# Vanadium-doped crystals: distance to the site's neighbours and density of states near the Fermi level

Below are 8 vanadium-doped crystals with their distance to the site's neighbours and density of states near the Fermi level. Each value was calculated in VASP with PBEsol.

```
crystal  crystal structure                                                              defect  mean distance to neighbours (Å)  DOS within 0.4 eV of the Fermi level (states/eV per atom)
ZrTiN2                R-3m                                           V-doped, cell of 28 atoms                             2.15                                                      0.415
WMo3N4               P-3m1                                           V-doped, cell of 32 atoms                             2.16                                                      0.420
TaC              rock salt                                           V-doped, cell of 32 atoms                             2.18                                                      0.334
Ti2MnCo            Heusler                                           V-doped, cell of 32 atoms                             2.50                                                      0.605
MoN                 P6_3mc                                           V-doped, cell of 32 atoms                             2.11                                                      0.423
HfTiB4              P6/mmm                                           V-doped, cell of 24 atoms                             2.35                                                      0.176
TiSi                  Cmmm  V-doped, +1.2% biaxial strain in the (100) plane, cell of 32 atoms                             2.70                                                      0.610
NbSiAs              P4/nmm                                           V-doped, cell of 24 atoms                             2.63                                                      0.251
```

In this table, the distance to the site's neighbours says little about the density of states near the Fermi level. The density of states near the Fermi level is highest for V-doped TiSi and lowest for V-doped HfTiB4. The values are 0.610 states/eV per atom and 0.176 states/eV per atom.